**Mean nearest-neighbour distance and density for a set of crystals that contain titanium**

CHGNet 0.3.0 calculations performed in the chgnet package provide the mean nearest-neighbour distance and density of the 9 crystals that contain titanium collected here. The mean atomic mass is not a result of the calculations but follows directly from the chemical formula.

```
crystal,mean nearest-neighbour distance (Å),density (g/cm³),mean atomic mass (u)
HfTiTaN3 (P-3m1),2.1903,11.6,74.9
Hf2Ti3CN4 (I4mm),2.1220,8.9,56.9
TiC (zinc blende),2.0377,3.8,29.9
TiO2 (P4_2/nmc),1.8808,4.3,26.6
HfTiCN (R3m),2.1974,9.5,63.1
ZrTiSe4 (P4/nbm),2.5570,5.3,75.8
TiSe2 (I4_1/amd),2.5472,5.0,68.6
TiCo2 (cubic Laves),2.4818,7.5,55.2
Ti4CrMoN6 (C2/m),2.0946,6.1,35.3
```

Mean nearest-neighbour distance and mean atomic mass are positively correlated in this set: crystals whose mean nearest-neighbour distance is larger mostly have a higher mean atomic mass. Compared with HfTiTaN3, TiCo2 combines a larger mean nearest-neighbour distance (2.4818 Å versus 2.1903 Å) with a lower mean atomic mass (55.2 u versus 74.9 u), contrary to the tendency stated above.